### Calculated mean nearest-neighbour distance and surface energy for films with (11-20) faces

The table lists the mean nearest-neighbour distance and surface energy of 10 films with (11-20) faces. We calculate all values with MACE-MPA-0 in MACE.

```
crystal            crystal structure    film  mean nearest-neighbour distance (Å)  surface energy (J/m²)
Pb2TeSe(11-20)                  R-3m   6.8 Å                                3.063                   0.39
Cd2AgAuSb2(11-20)                R3m   9.4 Å                                2.845                   0.46
NaCrSe2(11-20)                  R-3m   3.8 Å                                2.548                   0.39
GaAlAs2(11-20)                   R3m   6.0 Å                                2.448                   0.62
FeNi(11-20)                  WC type   6.3 Å                                2.440                   2.53
In2O3(11-20)                    R-3c  11.0 Å                                2.128                   1.22
ZrRuN2(11-20)                   R-3m   4.9 Å                                2.114                   1.61
TaMoC2(11-20)                  P-6m2   5.9 Å                                2.095                   2.78
Li2NbSbO6(11-20)                 R-3   7.8 Å                                1.931                   1.05
TaCr3CN3(11-20)                 P3m1   4.1 Å                                1.922                   1.96
```

The surface energy and the mean nearest-neighbour distance mostly move in opposite directions: a higher surface energy usually comes with a smaller mean nearest-neighbour distance. FeNi(11-20) does not follow this trend. Its surface energy is higher than that of Li2NbSbO6(11-20) (2.53 J/m² against 1.05 J/m²), but its mean nearest-neighbour distance is larger (2.440 Å against 1.931 Å).